We have now completed r2SCAN+rVV10 calculations in the unnamed code for 7 crystals of three elements, and the table below gives the resulting formation energy and Fermi velocity for each of them.

| crystal | formation energy (eV/atom) | mean Fermi velocity (×10⁵ m/s) |
|---|---|---|
| Al2CoCu (P4/mmm) | -0.38 | 4.6 |
| ZnCuO2 (P4mm) | -0.90 | 5.7 |
| SiPbSb2 (R3m) | 0.23 | 4.3 |
| ZnGeSe2 (P4mm) | -0.08 | 5.6 |
| ZnGeN2 (P-6m2) | 0.62 | 3.6 |
| Ti2AlW (P4/mmm) | -0.30 | 4.2 |
| CdSiN2 (P-6m2) | 0.96 | 4.1 |

As the Fermi velocity becomes higher, the formation energy generally becomes lower, though a few crystals may depart from this pattern. Against this trend, SiPbSb2 combines a higher Fermi velocity than Ti2AlW (4.3 ×10⁵ m/s versus 4.2 ×10⁵ m/s) with a formation energy that is higher (0.23 eV/atom versus -0.30 eV/atom). The mean Fermi velocity of the 3 crystals that contain zinc is 5.0 ×10⁵ m/s. The crystals that remain have a mean Fermi velocity of 4.3 ×10⁵ m/s. Of all the entries, ZnCuO2 shows the highest Fermi velocity, namely 5.7 ×10⁵ m/s, and ZnGeN2 the lowest, namely 3.6 ×10⁵ m/s.